Using UPET 0.3.1 with PET-OMat-S+D3(BJ), change in volume per atom and distance to the site's neighbours were calculated for 7 lithium-doped crystals that contain sulfur. The table gives the results.

```
crystal,crystal structure,defect,change in volume (%),mean distance to neighbours (Å)
Zn3In2S6,P3m1,"Li-doped, cell of 33 atoms",-0.16,2.363
ZnCd3S4,P-43m,"Li-doped, cell of 32 atoms",0.22,2.387
ZnCdHgS3,C2,"Li-doped, cell of 24 atoms",-0.22,2.462
MgS,P6_3mc,"Li-doped, cell of 48 atoms",0.18,2.401
S,P3_221,"Li-doped, cell of 27 atoms",-2.81,2.463
Zn2SeS,R3m,"Li-doped, cell of 28 atoms",0.16,2.419
MgZn5Te3S3,Pm,"Li-doped, cell of 24 atoms",-0.97,2.511
```

At 0.22 %, the change in volume per atom of Li-doped ZnCd3S4 is the largest in the set, while Li-doped S sits at the bottom with -2.81 %. The change in volume per atom mostly runs against the distance to the site's neighbours here, with some exceptions. Compare Li-doped MgS with Li-doped Zn3In2S6. The distance to the site's neighbours of Li-doped MgS is 2.401 Å, that of Li-doped Zn3In2S6 2.363 Å, and yet the change in volume per atom of Li-doped MgS (0.18 %) is larger than that of Li-doped Zn3In2S6 (-0.16 %). With distances to the site's neighbours of 2.462 Å and 2.463 Å, Li-doped ZnCdHgS3 and Li-doped S are close, but their changes in volume per atom of -0.22 % and -2.81 % are not.